## Longitudinal speed of sound, Young's modulus and elastic constant C13 across crystals that contain zirconium

Listed here are 17 crystals that contain zirconium, each with its longitudinal speed of sound, Young's modulus and elastic constant C13 as calculated in the unnamed plane-wave code at the PBEsol level.

```
crystal      structure  longitudinal speed of sound (km/s)  Young's modulus (GPa)  C13 (GPa)
ZrHfTi2N4       P4/mmm                                7.95                 447.13        112
ZrTi2VN4        P4/mmm                                9.15                 439.73        115
ZrTi2NbN4         P4mm                                8.74                 425.28        130
ZrHf2TiN4       I4/mmm                                6.99                 423.69        115
ZrHfN2          P4/nmm                                6.84                 414.95        116
ZrVN2            P-3m1                                8.43                 411.52        218
ZrVN2           P4/mmm                                8.25                 389.05         89
ZrVB2           P4/mmm                                7.75                 283.42         67
ZrNb3Al2C2        P3m1                                7.20                 281.00        109
ZrAlWC           P-6m2                                6.00                 269.53        117
Ba2ZrHfO6       P4/mmm                                6.41                 253.79         83
Zr2GaC        P6_3/mmc                                6.29                 227.81         73
Zr2HfC        P6_3/mmc                                5.19                 193.32         67
Zr2GaSb3         P-4m2                                5.01                 172.92         57
Zr3Al3PdIr2      P-62m                                5.13                 149.03        157
ZrHfCu            I4mm                                4.44                 143.82        101
ZrTiAg          P4/nmm                                4.89                 116.10         92
```

As a rule of thumb for this table, a higher longitudinal speed of sound goes along with a higher Young's modulus, though not in every case. One exception to this is ZrVN2 (P4/mmm), which has a higher longitudinal speed of sound than ZrHf2TiN4 (8.25 km/s against 6.99 km/s), yet its Young's modulus of 389.05 GPa is lower than the 423.69 GPa of ZrHf2TiN4. ZrVB2 and ZrHfN2 also go against the tendency. The longitudinal speed of sound of ZrVB2 is higher at 7.75 km/s, compared with 6.84 km/s for ZrHfN2, but its Young's modulus is lower, 283.42 GPa against 414.95 GPa. Averaged over the 7 crystals that contain nitrogen, the Young's modulus is 421.62 GPa, compared with 209.07 GPa for the rest. Of all the crystals in the table, ZrHfTi2N4 has the highest Young's modulus at 447.13 GPa, while ZrTiAg has the lowest at 116.10 GPa.